## A table of mean nearest-neighbour distance, Poisson's ratio and entropy at 298 K for elemental crystals

We calculated the mean nearest-neighbour distance, Poisson's ratio and entropy at 298 K of 11 elemental crystals with PET-OMAD-S. The calculations used UPET. The table gives the results.

| crystal | structure | mean nearest-neighbour distance (Å) | Poisson's ratio | entropy at 298 K (J/(K·mol of atoms)) |
|---|---|---|---|---|
| Si | diamond | 2.353 | 0.26 | 20.2 |
| Si | I4_1/amd | 2.478 | 0.32 | 25.8 |
| Os | hcp | 2.668 | 0.24 | 31.2 |
| Cu | R-3m | 2.518 | 0.34 | 31.9 |
| Cu | P6_3/mmc | 2.519 | 0.34 | 32.0 |
| Tc | fcc | 2.710 | 0.34 | 35.8 |
| Zr | hcp | 3.148 | 0.35 | 39.3 |
| Ga | Cmce | 2.483 | 0.30 | 41.7 |
| Sn | diamond | 2.827 | 0.31 | 45.0 |
| Au | P6_3/mmc | 2.865 | 0.44 | 48.6 |
| Ba | bcc | 4.227 | 0.20 | 63.1 |

Ba has the largest mean nearest-neighbour distance, 4.227 Å. Si (diamond) has the smallest mean nearest-neighbour distance, 2.353 Å. A trend links the two properties. When the mean nearest-neighbour distance is larger, the entropy at 298 K is usually higher as well. Os and Ga go against this trend. The mean nearest-neighbour distance of Os is larger (2.668 Å against 2.483 Å). Yet its entropy at 298 K is lower: 31.2 J/(K·mol of atoms) against 41.7 J/(K·mol of atoms).